# Results for point defects in crystals that contain arsenic: distance to the site's neighbours and change in volume per atom

The distance to the site's neighbours and change in volume per atom given here for 7 point defects in crystals that contain arsenic were obtained by calculation, with PBE+D3(BJ) as the method and CP2K as the code.

```
crystal      crystal structure                                             defect  mean distance to neighbours (Å)  change in volume (%)
In5Sb3As2                  R3m                                             20% Mg                             2.70                 -2.03
Ca2AsCl                   P3m1                          S-doped, cell of 36 atoms                             2.76                 -0.73
GaIn2AsP2                 P3m1                         Zn-doped, cell of 24 atoms                             2.45                 -0.35
Al3AsP2                   C222                                           12.5% Se                             2.52                  0.56
AlTlAsP                   P3m1                                           12.5% Sn                             2.73                  1.04
Ga2In2SbAs3               Amm2                                           12.5% Pb                             2.80                  1.38
AlBAsN                      Cm  25% Sn, −1.5% biaxial strain in the (10-10) plane                             2.19                  1.89
```

Looking at the distance to the site's neighbours column, Ga2In2SbAs3 with 12.5% Pb stands at the top with 2.80 Å, whereas AlBAsN with 25% Sn, at 2.19 Å, has the smallest distance to the site's neighbours of the table. Sorting the table by distance to the site's neighbours does not bring the change in volume per atom into any recognisable order. A mean distance to the site's neighbours of 2.48 Å is found for the 3 crystals that contain aluminium, and one of 2.68 Å for the remaining crystals.